Results for crystals of space group Cmmm that contain germanium: density and volume per atom

The table below gives the density and volume per atom of 12 crystals of space group Cmmm that contain germanium, all calculated with PBEsol in VASP.

| crystal | density (g/cm³) | volume per atom (Å³) |
|---|---|---|
| CaMgScGe2 | 4.031 | 21.0 |
| ZrGe3Sn2O9 | 5.654 | 13.5 |
| Ge3PbSe8 | 5.864 | 24.9 |
| NbGe3O8 | 6.375 | 9.5 |
| TiVGe2 | 6.867 | 14.8 |
| HfGe3O8 | 7.126 | 10.2 |
| CdAuGe8 | 7.226 | 20.5 |
| TiNbGe2 | 7.402 | 16.0 |
| HfTiCo4Ge4 | 9.063 | 13.8 |
| HfTiCu2Ge2 | 9.233 | 14.9 |
| TiTaGe2 | 9.691 | 16.0 |
| HfTaCo4Ge4 | 10.721 | 13.7 |

I can't see any clear relation between volume per atom and density in this table. Density is the mean atomic mass divided by the volume per atom. With the mass in u and the volume in Å³, multiplying by 1.6605 gives g/cm³. Split the table into the 3 crystals that contain oxygen and the rest, and the mean volume per atom is 11.1 Å³ in the first group and 17.3 Å³ in the second. Although ZrGe3Sn2O9 and HfTaCo4Ge4 share nearly the same volume per atom, 13.5 Å³ against 13.7 Å³, the density of ZrGe3Sn2O9 is 5.654 g/cm³ and that of HfTaCo4Ge4 is 10.721 g/cm³, a clear difference. Of all the crystals here, Ge3PbSe8 has the largest volume per atom (24.9 Å³) and NbGe3O8 the smallest (9.5 Å³). It is worth keeping in mind that some of these crystals exist only on paper, and calculations of this sort don't reveal which can be made.